The maximum shift of a host atom and outward shift of the neighbours of 8 germanium vacancies in crystals that contain germanium follow. They were calculated with the unnamed code, using r2SCAN.

| crystal | crystal structure | defect | max. shift of a host atom (Å) | mean outward shift of neighbours (Å) |
|---|---|---|---|---|
| Ti2Pt2SiGe | R3m | Ge vacancy, cell of 23 atoms | 0.1 | 0.04 |
| Pt8Si5Ge3 | Pm | Ge vacancy (next to 2 Ge and 6 Pt), cell of 31 atoms | 0.2 | -0.03 |
| Si4GeC3 | P-43m | Ge vacancy, cell of 63 atoms | 0.1 | -0.07 |
| TlGeI3 | Cmcm | Ge vacancy, cell of 29 atoms | 0.9 | 0.14 |
| Si2Ge | C2/m | Ge vacancy (next to 3 Ge and 1 Si), cell of 71 atoms | 0.3 | -0.21 |
| SiGe9 | R3m | Ge vacancy (site 1 of 9), cell of 29 atoms | 0.4 | -0.32 |
| Si7Ge4Sn | Cm | Ge vacancy (site 1 of 4), cell of 23 atoms | 0.7 | -0.22 |
| Si5Ge6Sn | P3m1 | Ge vacancy (site 5 of 6), cell of 47 atoms | 0.5 | -0.36 |

The largest outward shift of the neighbours belongs to the Ge vacancy in TlGeI3, at 0.14 Å. The smallest outward shift of the neighbours belongs to the Ge vacancy in Si5Ge6Sn, at -0.36 Å. In this table the outward shift of the neighbours and the maximum shift of a host atom show no clear relation.